# A table of band gap, electron affinity and ionisation energy for sheets that contain sulfur

Listed in the table are the band gap, electron affinity and ionisation energy of 6 sheets that contain sulfur, computed with PBE+D3 using the PySCF 2.15.1 code. The structures themselves come from an earlier relaxation with PBE+D3(BJ), not from the method used for the properties.

| crystal | form | band gap (eV) | electron affinity (eV) | ionisation energy (eV) |
|---|---|---|---|---|
| InS | 2 layers | 1.4 | 4.887 | 6.2 |
| Sb2S3 | 2 layers | 0.5 | 5.299 | 5.8 |
| Sb4Se3S3 | 2 layers | 0.9 | 4.225 | 5.1 |
| SnS2 | 3 layers | 1.3 | 5.370 | 6.7 |
| GaS | 4 layers | 1.7 | 3.876 | 5.6 |
| GaInSeS | single layer | 1.4 | 4.442 | 5.8 |

SnS2 stands out with the highest ionisation energy in the table (6.7 eV), while the lowest ionisation energy belongs to Sb4Se3S3 (5.1 eV). If you sort the table by ionisation energy, you will find that a higher ionisation energy generally means a larger electron affinity. Look at InS and Sb2S3 to see that the rule is not strict: InS has a higher ionisation energy (6.2 eV against 5.8 eV), but a smaller electron affinity (4.887 eV against 5.299 eV).